Data set: band gaps of crystals that contain selenium

The table below gives calculated band gaps for 10 crystals that contain selenium, obtained with PBEsol+D3 as implemented in SIESTA. All structures were relaxed with r2SCAN+D3(BJ) in an earlier step, and were not relaxed again for these calculations. Mean atomic masses are included for reference and are derived from the formulae, not from the calculations.

```
crystal          mean atomic mass (u)  band gap (eV)
SeC2S2N2 (Pnma)                    28            2.0
Ga4Se3S (Cm)                       68            1.1
GaSe (P-6m2)                       74            0.9
SnSeS (C2/m)                       77            0.9
Ga7InSe8 (Cm)                      77            0.8
Sn2Se3S (Cm)                       84            0.7
GaInSe2 (Cm)                       86            0.6
GaIn7Se8 (Cm)                      94            0.3
InSe (P-6m2)                       97            0.3
GaIn3TeSe3 (Pm)                    97            0.3
```

There is a broad tendency for a higher mean atomic mass to go with a smaller band gap. Taking only the 5 crystals that contain indium, the mean band gap comes to 0.5 eV. The other crystals give a mean of 1.1 eV.